## Calculated maximum zone-centre phonon frequency without LO shift and density of states near the Fermi level for crystals that contain calcium

For 6 crystals that contain calcium I give here the maximum zone-centre phonon frequency without LO shift and density of states near the Fermi level. The values come from my own calculations with r2SCAN, run in VASP.

| crystal | structure | max. phonon at Γ, no LO shift (cm⁻¹) | DOS within 0.2 eV of the Fermi level (states/eV per atom) |
|---|---|---|---|
| Ca2CuO3 | Immm | 664.26 | 0.115 |
| CaPd2P2 | I4/mmm | 451.61 | 0.354 |
| CaAl2Si2 | P-3m1 | 385.53 | 0.089 |
| CaAlGe | P-6m2 | 380.61 | 0.331 |
| CaIr2 | cubic Laves | 238.50 | 0.902 |
| CaGa2 | cubic Laves | 217.21 | 0.432 |

Of the crystals listed, CaIr2 has the highest density of states near the Fermi level, 0.902 states/eV per atom, and CaAl2Si2 the lowest, 0.089 states/eV per atom. I see a general tendency for the density of states near the Fermi level to be lower in crystals whose maximum zone-centre phonon frequency without LO shift is higher. The tendency does not hold for Ca2CuO3 and CaAl2Si2: with 664.26 cm⁻¹ the maximum zone-centre phonon frequency without LO shift of Ca2CuO3 is higher than the 385.53 cm⁻¹ of CaAl2Si2, while the density of states near the Fermi level of Ca2CuO3, 0.115 states/eV per atom, is higher than that of CaAl2Si2, 0.089 states/eV per atom.